Listed here are 10 crystals of space group P-6m2 together with their elastic constant C33 and formation energy. The values come from SevenNet-0+D3(BJ) calculations run in SevenNet.

```
crystal,C33 (GPa),formation energy (eV/atom)
Y2GaInO6,207,-2.7391
Y4P2O3,181,-2.4589
AlGaIn2O6,277,-2.1067
CsCdCO3F,80,-1.7521
GaInBi2O6,197,-1.5120
GaTlBi2O6,167,-1.2734
ScNbAs2,157,-0.9681
WMoSe2S2,54,-0.8378
AlGaIn2S6,127,-0.7456
AlGaIn2Se6,95,-0.5133
```

In most cases, a crystal whose formation energy is higher has a lower elastic constant C33. One exception is ScNbAs2. Its formation energy of -0.9681 eV/atom is higher than the -1.7521 eV/atom of CsCdCO3F, but its elastic constant C33, 157 GPa, is higher than that of CsCdCO3F, 80 GPa. AlGaIn2Se6 and WMoSe2S2 also run against the tendency: AlGaIn2Se6 has the higher formation energy (-0.5133 eV/atom against -0.8378 eV/atom), yet its elastic constant C33 is higher (95 GPa against 54 GPa). Among these crystals, AlGaIn2O6 has the highest elastic constant C33 (277 GPa) and WMoSe2S2 the lowest (54 GPa). In the series AlGaIn2O6 277 GPa, AlGaIn2S6 127 GPa, AlGaIn2Se6 95 GPa, only one element changes, moving down its group, and the elastic constant C33 falls at each step.